Here we report the ionisation energy and band gap for 15 films that contain indium, all calculated with PBEsol using the unnamed plane-wave code.

| crystal | crystal structure | film | ionisation energy (eV) | band gap (eV) |
|---|---|---|---|---|
| AlIn4As2P3(11-20) | R3m | 4.2 Å | 5.405 | 1.732 |
| GaInO3(0001) | R-3 | 18.8 Å | 6.240 | 1.699 |
| Ga2In3As2P3(11-20) | R3m | 4.1 Å | 5.354 | 1.655 |
| AlInO3(10-10) | P6_3/mmc | 5.6 Å | 6.072 | 1.576 |
| In2O3(0001) | R-3c | 9.7 Å | 6.593 | 1.448 |
| Al3In2P5(100) | Imm2 | 8.0 Å | 5.610 | 1.446 |
| Al3InBAs5(11-20) | R3m | 3.9 Å | 5.342 | 1.445 |
| GaIn2P3(11-20) | P3m1 | 8.1 Å | 5.294 | 1.262 |
| AlInP2(11-20) | P3m1 | 14.0 Å | 5.336 | 1.223 |
| In4CdSb4S(11-20) | R3m | 4.5 Å | 4.920 | 1.196 |
| In3AsP2(100) | Imm2 | 8.4 Å | 5.128 | 1.127 |
| InHgPSe(11-20) | R3m | 6.3 Å | 5.352 | 1.026 |
| In2CuAgS4(100) | I-4 | 5.6 Å | 5.107 | 0.883 |
| AlInCu2O4(10-10) | P-3m1 | 10.6 Å | 4.960 | 0.460 |
| GaIn5N6(10-10) | P31m | 15.6 Å | 5.316 | 0.327 |

In most cases, a crystal whose band gap is larger also has a higher ionisation energy. In4CdSb4S(11-20) breaks the pattern relative to GaIn5N6(10-10). Its band gap is larger (1.196 eV against 0.327 eV), while its ionisation energy is lower (4.920 eV against 5.316 eV). The table's highest ionisation energy belongs to In2O3(0001) (6.593 eV), its lowest to In4CdSb4S(11-20) (4.920 eV).